The table lists the densities of states near the Fermi level of 9 crystals that contain rhenium, calculated with r2SCAN in Quantum ESPRESSO. The geometries entering these calculations had been relaxed with PBE. Mean atomic masses are obtained from the formula and are not results of the calculations.

| crystal | structure | mean atomic mass (u) | DOS within 0.2 eV of the Fermi level (states/eV per atom) |
|---|---|---|---|
| ReWO6 | P4/mmm | 58 | 0.166 |
| ReB4 | Immm | 46 | 0.199 |
| TaReMo2P4 | Pmm2 | 85 | 0.343 |
| TiTaRe2 | P2/m | 150 | 0.483 |
| BaReO3 | cubic perovskite | 74 | 0.596 |
| ZnNi2Re | Pmmm | 92 | 0.760 |
| RhRe | P4/mmm | 145 | 0.884 |
| TiRe | Cmmm | 117 | 0.933 |
| CrRe2 | P-3m1 | 141 | 0.989 |

- The mean atomic mass mostly increases together with the density of states near the Fermi level.
- The trend does not hold for TiRe and TiTaRe2. Although the density of states near the Fermi level of TiRe is higher (0.933 states/eV per atom compared with 0.483 states/eV per atom), its mean atomic mass is lower, at 117 u against 150 u.
- Values of the density of states near the Fermi level lie between 0.166 states/eV per atom, for ReWO6, and 0.989 states/eV per atom, for CrRe2.